**Results for crystals of space group P-62m: formation energy, density and mean nearest-neighbour distance**

The following table summarises formation energy, density and mean nearest-neighbour distance for 8 crystals of space group P-62m. The values were computed in SIESTA 5.4.2 at the AM05 level.

| crystal | formation energy (eV/atom) | density (g/cm³) | mean nearest-neighbour distance (Å) |
|---|---|---|---|
| InAg5 | −0.049 | 10.45 | 2.890 |
| Y3H5C | −0.258 | 4.23 | 2.235 |
| Ni2Si | −0.670 | 7.64 | 2.323 |
| Pt2Si | −0.704 | 16.18 | 2.441 |
| Pd2Si | −0.782 | 9.62 | 2.467 |
| NaS | −0.863 | 1.99 | 2.536 |
| LiS | −0.926 | 1.89 | 2.388 |
| KS | −1.030 | 1.92 | 2.675 |

At the ends of the range of the mean nearest-neighbour distance stand InAg5 (2.890 Å) and Y3H5C (2.235 Å). A clear connection between the mean nearest-neighbour distance and the formation energy is not apparent in these data. A steady increase of the mean nearest-neighbour distance is seen when one element is replaced by the next in its group: LiS 2.388 Å, NaS 2.536 Å, KS 2.675 Å.